### Table of surface energy, minimum direct gap and electron affinity: films with (001) faces

The following table holds 9 films with (001) faces together with their surface energy, minimum direct gap and electron affinity, all calculated by me with PBEsol in VASP.

\begin{tabular}{lrrrrr}
\hline
crystal & crystal structure & film & surface energy (J/m²) & minimum direct gap (eV) & electron affinity (eV) \\
\hline
PbI2(001) & rutile & 4.7 Å & 0.13 & 2.534 & 3.592 \\
Na4SnS4(001) & P-42\_1c & 13.9 Å & 0.39 & 2.074 & 3.834 \\
SrO(001) & rock salt & 15.4 Å & 0.57 & 2.588 & 1.051 \\
ZnSnO3(001) & C2/m & 17.6 Å & 0.69 & 1.376 & 6.395 \\
In2O3(001) & C2/c & 5.3 Å & 0.70 & 1.575 & 5.203 \\
AlH3(001) & Pnnm & 8.6 Å & 0.92 & 2.240 & 3.577 \\
YbH2(001) & Pnma & 9.8 Å & 0.96 & 2.922 & 1.824 \\
Bi2O3(001) & Pccn & 8.4 Å & 0.99 & 1.748 & 4.680 \\
MgSiO3(001) & C2/m & 5.5 Å & 1.31 & 2.863 & 3.592 \\
\hline
\end{tabular}

The electron affinity ranges from 1.051 eV for SrO(001) up to 6.395 eV for ZnSnO3(001). Crystals with a larger minimum direct gap mostly have a smaller electron affinity. Not every pair follows this. For MgSiO3(001) the minimum direct gap is 2.863 eV and for AlH3(001) it is 2.240 eV, so MgSiO3(001) has the larger minimum direct gap, yet the electron affinity of MgSiO3(001), 3.592 eV, is larger than that of AlH3(001), 3.577 eV.